Potassium-doped crystals that contain oxygen: computed distance to the site's neighbours and change in volume per atom

The table lists distance to the site's neighbours and change in volume per atom for 7 potassium-doped crystals that contain oxygen, calculated at the SevenNet-l3i5 level with SevenNet 0.13.0.

<table>
<tr><th>crystal</th><th>crystal structure</th><th>defect</th><th>mean distance to neighbours (Å)</th><th>change in volume (%)</th></tr>
<tr><td>BaAlBO3F2</td><td>P-62c</td><td>K-doped, cell of 48 atoms</td><td>3.0178</td><td>1.0</td></tr>
<tr><td>TiO2</td><td>I4_1/amd</td><td>K-doped, cell of 30 atoms</td><td>2.6070</td><td>10.6</td></tr>
<tr><td>BaTiO3</td><td>R3m</td><td>K-doped, −1% biaxial strain in the (0001) plane, cell of 35 atoms</td><td>2.8854</td><td>−0.3</td></tr>
<tr><td>CaSnO3</td><td>cubic perovskite</td><td>K-doped, cell of 40 atoms</td><td>3.0177</td><td>0.5</td></tr>
<tr><td>LaAlO3</td><td>R-3c</td><td>K-doped, cell of 40 atoms</td><td>2.7840</td><td>0.1</td></tr>
<tr><td>Sr2HfTiO6</td><td>I4/m</td><td>K-doped, cell of 30 atoms</td><td>2.9073</td><td>0.8</td></tr>
<tr><td>Ba2TiNbO6</td><td>P4/mmm</td><td>K-doped, cell of 30 atoms</td><td>2.9181</td><td>0.0</td></tr>
</table>

No clear link between change in volume per atom and distance to the site's neighbours appears among these crystals. The distances to the site's neighbours span 2.6070 Å (K-doped TiO2) to 3.0178 Å (K-doped BaAlBO3F2).